The table lists 13 crystals of three elements. For each, it gives the maximum zone-centre phonon frequency without LO shift and minimum optical phonon frequency. All values were calculated with PET-MAD-S 1.6 in UPET.

\begin{tabular}{lrrr}
\hline
crystal & structure & max. phonon at Γ, no LO shift (cm⁻¹) & min. optical phonon at Γ (cm⁻¹) \\
\hline
CaCN2 & R-3m & 1994.11 & 253.36 \\
YPO4 & I4\_1/amd & 1016.29 & 108.07 \\
TaSiC2 & R3m & 785.38 & 179.66 \\
GaInN2 & R3m & 662.70 & 107.11 \\
TaWO4 & I-4m2 & 629.58 & 76.22 \\
MgZnO2 & Pmc2\_1 & 558.97 & 98.69 \\
ZrHfSi2 & P2\_1/m & 402.92 & 112.72 \\
LaTiAl4 & P6/mmm & 366.36 & 103.46 \\
NaHfAl4 & Pm & 344.86 & 70.63 \\
ZrSiGe2 & R3m & 341.81 & -35.14 \\
HfVRe & Imma & 298.64 & 117.06 \\
YZrHf2 & Pmm2 & 180.73 & 74.84 \\
InCuTe2 & I-42d & 173.35 & 52.53 \\
\hline
\end{tabular}

CaCN2 has the highest maximum zone-centre phonon frequency without LO shift in the table, at 1994.11 cm⁻¹. InCuTe2 has the lowest, at 173.35 cm⁻¹. The maximum zone-centre phonon frequency without LO shift tends to follow the minimum optical phonon frequency. Crystals whose minimum optical phonon frequency is higher mostly have a maximum zone-centre phonon frequency without LO shift that is higher. Not every pair fits. HfVRe has the higher minimum optical phonon frequency, 117.06 cm⁻¹ compared with 76.22 cm⁻¹ for TaWO4. Its maximum zone-centre phonon frequency without LO shift, 298.64 cm⁻¹, is lower than the 629.58 cm⁻¹ of TaWO4.

Look at the negative entries in this table. A negative frequency here stands for an imaginary one. An imaginary frequency means the structure is not stable in this form.